The table below gives the outward shift of the neighbours and gap between filled and empty levels of 12 point defects in crystals that contain oxygen. All values were obtained from PBE calculations carried out in VASP.

| crystal | crystal structure | defect | mean outward shift of neighbours (Å) | gap between filled and empty levels (eV) |
|---|---|---|---|---|
| CdAl2O4 | spinel | Al-on-Cd antisite, cell of 28 atoms | −0.27 | 0.00 |
| NaCoO2 | R-3m | Na vacancy, cell of 27 atoms | 0.04 | 0.00 |
| AlIn3O6 | R3 | In vacancy (site 3 of 3), cell of 39 atoms | 0.15 | 0.00 |
| MgCd2O3 | P-3m1 | Cd vacancy, cell of 23 atoms | 0.12 | 0.00 |
| ScAl2GaO6 | R3 | Al vacancy (site 2 of 2), cell of 39 atoms | 0.21 | 0.00 |
| LiTaO3 | R3c | Ta-on-Li antisite, cell of 40 atoms | 0.01 | 0.14 |
| Mg2Zn2CdO5 | R3m | Cd-on-Zn antisite (site 2 of 2), cell of 30 atoms | 0.18 | 0.44 |
| Mg6ZnCdO8 | P4/mmm | Zn-on-Mg antisite (site 2 of 3), cell of 32 atoms | 0.03 | 1.15 |
| BiSbO4 | C2/c | Bi-on-Sb antisite, cell of 36 atoms | 0.11 | 1.75 |
| ScGa3O6 | R3 | Ga-on-Sc antisite, cell of 40 atoms | −0.07 | 2.75 |
| ZrHfTi2O8 | I-4 | Hf-on-Ti antisite (site 2 of 2), cell of 24 atoms | 0.13 | 3.16 |
| Mg5ZnO6 | C2/m | Zn-on-Mg antisite (site 1 of 3), cell of 24 atoms | 0.03 | 3.18 |

For the crystals in the table, the outward shift of the neighbours and the gap between filled and empty levels appear to be unrelated. The largest outward shift of the neighbours in the table is that of the Al vacancy in ScAl2GaO6 (0.21 Å), and the smallest is that of the Al-on-Cd antisite in CdAl2O4 (−0.27 Å).